Listed below are the refractive index, effective electron mass and band gap of 7 crystals that contain silicon. All values were calculated with LDA in VASP. The structures had been relaxed with r2SCAN before these calculations.

```
crystal    structure  long-wavelength refractive index  electron mass (mₑ)  band gap (eV)
Th2SiGeO8      I-4m2                             1.966                0.68            4.3
Sr2HfSiO6      Fm-3m                             2.065                0.68            4.2
HfSiS4      I4_1/amd                             2.959                0.34            1.6
HfZn2SiO6         R3                             2.121                0.37            3.4
Zn2SiSnO6         R3                             2.081                0.26            2.2
MgCdSi2P4        I-4                             3.164                0.43            1.4
Ca2SiGeO6      Fm-3m                             2.005                0.31            2.1
```

Where the refractive index is higher, the band gap is mostly smaller. HfZn2SiO6 runs against this tendency: its refractive index is higher than that of Ca2SiGeO6 (2.121 vs. 2.005), but its band gap is larger (3.4 eV vs. 2.1 eV). Band gaps calculated with LDA are usually smaller than measured ones. These results say nothing about whether each crystal can be made, and some of them have only been proposed on paper.